**Maximum atomic spin moment and band gap of crystals of space group R3**

Listed below are 8 crystals of space group R3 together with their maximum atomic spin moment and band gap, as obtained from calculations with r2SCAN in the unnamed code. Structural relaxation had been performed separately, with PBEsol, before the values reported here were computed.

| crystal | max. spin moment of an atom (μB) | band gap (eV) |
|---|---|---|
| TiNiBi2Te6 | 1.1 | 0.00 |
| Mn2FeAgO6 | 3.7 | 0.50 |
| CrIr3Si4 | 0.6 | 0.00 |
| FeIr3Sn4 | 2.2 | 0.00 |
| Cr2FeCoO6 | 3.9 | 0.60 |
| ScCrFeCoO6 | 3.9 | 1.05 |
| Mn2FeCuO6 | 3.7 | 0.18 |
| LiMn2FeO6 | 3.7 | 1.59 |

- Taken as a group, the 5 crystals that contain oxygen have a mean maximum atomic spin moment of 3.8 μB, against 1.3 μB for the rest of the table.
- The maximum atomic spin moment and the band gap show a broad tendency to go together. Crystals with a larger maximum atomic spin moment mostly also have a larger band gap.
- Against this tendency, Cr2FeCoO6 has a larger maximum atomic spin moment than LiMn2FeO6 (3.9 μB and 3.7 μB) but a smaller band gap (0.60 eV and 1.59 eV).